Yttrium-doped crystals that contain oxygen: maximum gap near the Fermi level and change in volume per atom

Calculations with PBE in the unnamed plane-wave code supply the maximum gap near the Fermi level and change in volume per atom of 8 yttrium-doped crystals that contain oxygen, which the following table sets side by side.

\begin{tabular}{lrrrr}
\hline
crystal & crystal structure & defect & max. gap near the Fermi level (eV) & change in volume (\%) \\
\hline
BaSb2O6 & P-31m & Y-doped, cell of 54 atoms & 2.67 & -2.76 \\
KBa4Sb3O & Fmmm & Y-doped, cell of 36 atoms & 0.57 & -1.95 \\
La2Ti2O7 & Cmc2\_1 & Y-doped, cell of 44 atoms & 2.97 & -1.21 \\
BaSrIn2O5 & Cc & Y-doped, cell of 36 atoms & 1.13 & -0.52 \\
CaO & I4/mmm & Y-doped, +3\% biaxial strain in the (001) plane, cell of 32 atoms & 3.42 & -0.25 \\
ZrO2 & P2\_1/c & Y-doped, cell of 24 atoms & 3.82 & 2.19 \\
Zn3CdO4 & Cm & Y-doped, cell of 32 atoms & 0.47 & 2.76 \\
Mg2Zn3O5 & R-3m & Y-doped, cell of 40 atoms & 1.69 & 4.52 \\
\hline
\end{tabular}

No crystal here has a change in volume per atom above that of Y-doped Mg2Zn3O5, 4.52 %, and none falls below that of Y-doped BaSb2O6, -2.76 %. The maximum gaps near the Fermi level scatter without a clear trend when we order the crystals by change in volume per atom. Split the table in two: 3 crystals contain barium and average a change in volume per atom of -1.74 %, and the remaining ones average 1.60 %.